### Ionisation energy, band gap and electron affinity of sheets that contain magnesium

This table lists ionisation energy, band gap and electron affinity for 12 sheets that contain magnesium, all calculated with PBE+D3(BJ) in GPAW 26.7.0.

| crystal | form | ionisation energy (eV) | band gap (eV) | electron affinity (eV) |
|---|---|---|---|---|
| MgCl2 | parallel, Cl over Mg | 8.48 | 5.97 | 2.52 |
| Mg2BrCl3 | single layer | 7.86 | 5.62 | 2.24 |
| MgAl2H8 | single layer | 7.83 | 4.72 | 3.12 |
| MgBr2 | single layer | 7.33 | 4.86 | 2.47 |
| MgZnBr4 | 2 layers | 7.10 | 3.47 | 3.63 |
| MgI2 | parallel, I over Mg | 6.44 | 3.71 | 2.73 |
| CaMg2I6 | single layer | 6.41 | 3.65 | 2.75 |
| MgCdI4 | single layer | 6.27 | 2.31 | 3.96 |
| MgPb3I8 | single layer | 6.18 | 2.67 | 3.51 |
| MgZnI4 | 2 layers | 6.17 | 2.02 | 4.16 |
| MgSn2O3 | 2 layers | 4.89 | 1.16 | 3.73 |
| Mg2H2O3 | 3 layers | 3.83 | 2.82 | 1.01 |

- The range of ionisation energy runs from 3.83 eV for Mg2H2O3 up to 8.48 eV for MgCl2.
- In most cases, a crystal with a higher ionisation energy also has a larger band gap.
- It doesn't hold for MgCdI4 compared with Mg2H2O3. Its ionisation energy is higher (6.27 eV against 3.83 eV), yet its band gap, at 2.31 eV, is smaller than that of Mg2H2O3, at 2.82 eV.